I ran PBEsol calculations in the unnamed code for 6 crystals of space group C2/m. The table gives their band gap, minimum optical phonon frequency and maximum zone-centre phonon frequency without LO shift.

| crystal | band gap (eV) | min. optical phonon at Γ (cm⁻¹) | max. phonon at Γ, no LO shift (cm⁻¹) |
|---|---|---|---|
| In2Se3 | 0.0 | -43.6 | 224.1 |
| ZrO2 | 4.4 | 95.4 | 804.7 |
| Si4Ge | 0.4 | 90.5 | 496.2 |
| Ti2SiGe | 0.0 | 41.3 | 351.0 |
| GaInSe3 | 0.0 | -40.0 | 226.1 |
| Mg4ZnO5 | 3.4 | 144.3 | 574.0 |

Crystals with a higher maximum zone-centre phonon frequency without LO shift mostly have a larger band gap as well. It is a tendency, not a strict rule.

A phonon frequency below zero in the table is really an imaginary frequency. That means the structure would not stay in this form.